**Table of density of states near the Fermi level and mean nearest-neighbour distance for crystals of space group P3m1 that contain phosphorus**

Calculations with r2SCAN in VASP 6.6.1 gave the density of states near the Fermi level and mean nearest-neighbour distance of the 17 crystals of space group P3m1 that contain phosphorus listed here. The mean atomic mass came from the formula alone and needed no calculation.

| crystal | DOS within 0.2 eV of the Fermi level (states/eV per atom) | mean nearest-neighbour distance (Å) | mean atomic mass (u) |
|---|---|---|---|
| IrPbAsP | 0.4 | 2.418 | 126 |
| Hg2PCl | 0.1 | 2.550 | 117 |
| PdPtPI | 0.8 | 2.595 | 115 |
| AlPbP | 0.4 | 2.493 | 88 |
| GaInSbP | 0.1 | 2.565 | 84 |
| In3AsPN | 0.1 | 2.392 | 77 |
| AlGa2Sb2P | 0.0 | 2.510 | 73 |
| InBSbP | 0.3 | 2.226 | 70 |
| In2PN | 0.1 | 2.276 | 69 |
| Ru2Mo2P3C | 0.6 | 2.335 | 62 |
| AlIn3PN3 | 0.1 | 2.119 | 56 |
| InB2SbP2 | 0.1 | 2.169 | 53 |
| VMoP2 | 0.5 | 2.405 | 52 |
| Al2SbP3 | 0.2 | 2.404 | 45 |
| Ga3PN2 | 0.1 | 2.014 | 45 |
| ZnSiP2 | 0.2 | 2.247 | 39 |
| Al2InPN2 | 0.1 | 2.048 | 38 |

The mean nearest-neighbour distance ranged from 2.014 Å for Ga3PN2 to 2.595 Å for PdPtPI. The crystals with the larger mean nearest-neighbour distance generally also had the higher mean atomic mass. Compared with InBSbP, VMoP2 had a larger mean nearest-neighbour distance, 2.405 Å against 2.226 Å, but a lower mean atomic mass, 52 u against 70 u, contrary to the tendency. The tendency did not hold for GaInSbP and IrPbAsP either. Of the two, GaInSbP had the larger mean nearest-neighbour distance (2.565 Å, against 2.418 Å for IrPbAsP), and yet the mean atomic mass of GaInSbP, 84 u, was lower than the 126 u of IrPbAsP. For IrPbAsP the mean nearest-neighbour distance came to 2.418 Å and for Al2SbP3 to 2.404 Å, almost the same, yet the mean atomic mass was 126 u for IrPbAsP and 45 u for Al2SbP3.